Mean nearest-neighbour distance and density of states near the Fermi level for crystals of space group Amm2, as calculated

For 16 crystals of space group Amm2, the table gives the mean nearest-neighbour distance and density of states near the Fermi level. These are calculated values, obtained with PBEsol in the unnamed code. The mean atomic mass column is read off the formula of each crystal and was not calculated.

\begin{tabular}{lrrr}
\hline
crystal & mean nearest-neighbour distance (Å) & mean atomic mass (u) & DOS within 0.2 eV of the Fermi level (states/eV per atom) \\
\hline
CsNO & 1.8675 & 54.3 & 1.31 \\
Fe3CoNiPd & 2.4839 & 65.3 & 0.86 \\
TiMoSi4 & 2.4889 & 42.7 & 0.63 \\
Ni2CuAu3Sn2 & 2.5962 & 126.2 & 0.48 \\
AgAu2Pt3 & 2.7673 & 181.2 & 0.47 \\
TiTaSi4 & 2.5020 & 56.9 & 0.43 \\
TiTaAl4 & 2.7083 & 56.1 & 0.42 \\
TiNbB2 & 2.1015 & 40.6 & 0.40 \\
Ta2V3CN4 & 2.1120 & 58.3 & 0.40 \\
VWO5 & 1.8639 & 45.0 & 0.39 \\
Ta2Nb3CN4 & 2.2118 & 70.9 & 0.33 \\
KScNb2O6 & 2.0676 & 36.6 & 0.33 \\
MoSiO5 & 1.8033 & 29.1 & 0.17 \\
Si7C & 2.1372 & 26.1 & 0.11 \\
TiWO5 & 1.8769 & 44.5 & 0.08 \\
Cs2HgGeCl6 & 2.7650 & 75.2 & 0.05 \\
\hline
\end{tabular}

The mean nearest-neighbour distance is largest for AgAu2Pt3, at 2.7673 Å, and smallest for MoSiO5, at 1.8033 Å. On the whole, the mean nearest-neighbour distance is larger where the mean atomic mass is higher, although this is a tendency and not a strict rule. One exception: VWO5 has a higher mean atomic mass than Si7C (45.0 u against 26.1 u), while its mean nearest-neighbour distance is smaller (1.8639 Å against 2.1372 Å). The same kind of exception appears with Ta2V3CN4 and TiMoSi4. Here Ta2V3CN4 is the one with the higher mean atomic mass, 58.3 u as opposed to 42.7 u, yet the mean nearest-neighbour distance of Ta2V3CN4, 2.1120 Å, is smaller than the 2.4889 Å found for TiMoSi4.